For 16 crystals of three elements, the density and volume per atom were calculated at the PET-MAD-S 1.6 level in UPET. The results are tabulated below. The mean atomic mass was not a result of the calculations. It followed from the chemical formula.

| crystal | structure | density (g/cm³) | volume per atom (Å³) | mean atomic mass (u) |
|---|---|---|---|---|
| Si3GeC4 | P3m1 | 3.957 | 10.750 | 25.62 |
| GaAlN2 | Pmn2_1 | 4.752 | 10.895 | 31.18 |
| LuH3O3 | P6_3 | 6.601 | 8.122 | 32.28 |
| Nb2Si3C5 | Imm2 | 4.628 | 11.844 | 33.01 |
| BaMgF4 | P4/mmm | 4.562 | 14.416 | 39.60 |
| B2SbAs | Cm | 5.717 | 15.851 | 54.58 |
| Zr2P2S | P-3m1 | 4.663 | 19.691 | 55.29 |
| Al5AgSe8 | F-43m | 4.739 | 21.888 | 62.47 |
| SrHfO3 | Imma | 7.634 | 13.664 | 62.82 |
| Ge2SeS | P4/nmm | 4.741 | 22.442 | 64.07 |
| Ga5BAs6 | Cm | 5.337 | 20.976 | 67.41 |
| Si4GeSn3 | Pmm2 | 4.398 | 25.540 | 67.64 |
| HfNbN2 | Pmma | 11.216 | 11.082 | 74.85 |
| Hf2SiC | Pmmn | 10.580 | 15.580 | 99.27 |
| InPd5As | P4/mmm | 10.620 | 16.123 | 103.12 |
| Cd3SbAs | Cmme | 6.349 | 27.929 | 106.78 |

The volume per atom was largest for Cd3SbAs (27.929 Å³) and smallest for LuH3O3 (8.122 Å³). As a rule, where the mean atomic mass was higher, the volume per atom was larger too. The trend did not hold for HfNbN2 compared with Zr2P2S. Although HfNbN2 had the higher mean atomic mass (74.85 u versus 55.29 u), its volume per atom (11.082 Å³) was smaller than that of Zr2P2S (19.691 Å³). The tendency also failed for Hf2SiC compared with Al5AgSe8. The mean atomic mass was higher for Hf2SiC, at 99.27 u against 62.47 u for Al5AgSe8, and yet the volume per atom of Hf2SiC, at 15.580 Å³, was smaller than the 21.888 Å³ of Al5AgSe8. Similar mean atomic mass did not mean similar volume per atom here: Al5AgSe8 and SrHfO3 had 62.47 u and 62.82 u, but 21.888 Å³ and 13.664 Å³.